Below are the density and minimum direct gap of 9 crystals that contain nitrogen. All values were calculated with rVV10 using the unnamed plane-wave code.

```
crystal,density (g/cm³),minimum direct gap (eV)
H4CSN2 (P-42_1m),1.28,3.7
H2C4SN (P2_1/c),1.74,2.8
ZnH10C10N2F4 (P2_1/c),1.92,2.7
H4SeCN2 (P2_1/c),2.01,3.3
B2PN (Amm2),2.15,1.4
H4SeCN2 (Pmc2_1),2.17,2.6
AlB5P2N4 (P3m1),2.20,0.5
ScB2N3 (Amm2),2.90,0.7
InBN2 (Pmma),4.84,0.2
```

Density and minimum direct gap tend to move in opposite directions here: a larger minimum direct gap mostly comes with a lower density. Compared with H2C4SN, H4SeCN2 (P2_1/c) has the larger minimum direct gap (3.3 eV against 2.8 eV), yet its density, at 2.01 g/cm³ against 1.74 g/cm³, is higher. Calculations of this kind do not show whether all of these crystals can be made, and some of them exist only on paper.